### Crystals that contain niobium compared by density of states near the Fermi level, formation energy, volume per atom and Fermi velocity

Calculations with PBEsol in SIESTA gave the density of states near the Fermi level, formation energy, volume per atom and Fermi velocity of the 6 crystals that contain niobium in this table.

| crystal | structure | DOS within 0.2 eV of the Fermi level (states/eV per atom) | formation energy (eV/atom) | volume per atom (Å³) | mean Fermi velocity (×10⁵ m/s) |
|---|---|---|---|---|---|
| TaNbC2 | P4/mmm | 0.33 | -0.7047 | 11.014 | 8.740 |
| NbSi | Cmcm | 0.56 | -0.6490 | 15.201 | 5.063 |
| NbAg | Pmma | 0.62 | 0.2466 | 16.964 | 5.064 |
| NbAlCo2 | P4/mmm | 0.74 | -0.3685 | 12.491 | 3.763 |
| NbNiSi | half-Heusler | 0.93 | -0.4213 | 14.811 | 3.148 |
| NbP | zinc blende | 1.03 | -0.0235 | 21.280 | 3.001 |

Where the volume per atom is larger, the formation energy tends to be higher as well. Compare NbSi and NbAlCo2: NbSi has the larger volume per atom (15.201 Å³, 12.491 Å³), but the lower formation energy (-0.6490 eV/atom, -0.3685 eV/atom). Of these, NbAg has the highest formation energy (0.2466 eV/atom) and TaNbC2 the lowest formation energy (-0.7047 eV/atom).